## Computed values for crystals of space group P-42m: density, mean nearest-neighbour distance, lattice parameter c and band gap

I calculated the density, mean nearest-neighbour distance, lattice parameter c and band gap of 6 crystals of space group P-42m with PBE+D3, using CP2K 2026.2, and put the results in the table below.

```
crystal,density (g/cm³),mean nearest-neighbour distance (Å),c (Å),band gap (eV)
Na2CuAgI4,4.11,2.7633,6.824,1.570
In4SbAs2P,5.27,2.6537,6.209,0.000
Al4SbAs2P,3.54,2.4624,5.772,0.683
Ga4SbAs2P,4.99,2.4642,5.778,0.000
SrLiAl2InP4,3.03,2.4707,6.218,0.897
SrLiAlIn2P4,3.51,2.5235,5.827,0.625
```

As a rough trend, the entries with a larger lattice parameter c also have a larger mean nearest-neighbour distance. One case that doesn't fit is SrLiAl2InP4 compared with In4SbAs2P. The lattice parameter c of SrLiAl2InP4 is 6.218 Å and that of In4SbAs2P is 6.209 Å, but the mean nearest-neighbour distance of SrLiAl2InP4 (2.4707 Å) is smaller than the 2.6537 Å of In4SbAs2P. If you follow one element down its group, Al4SbAs2P 2.4624 Å, Ga4SbAs2P 2.4642 Å, In4SbAs2P 2.6537 Å, the mean nearest-neighbour distance goes up at each step. Of all the entries, Na2CuAgI4 comes out with the largest mean nearest-neighbour distance (2.7633 Å), while the smallest mean nearest-neighbour distance belongs to Al4SbAs2P (2.4624 Å).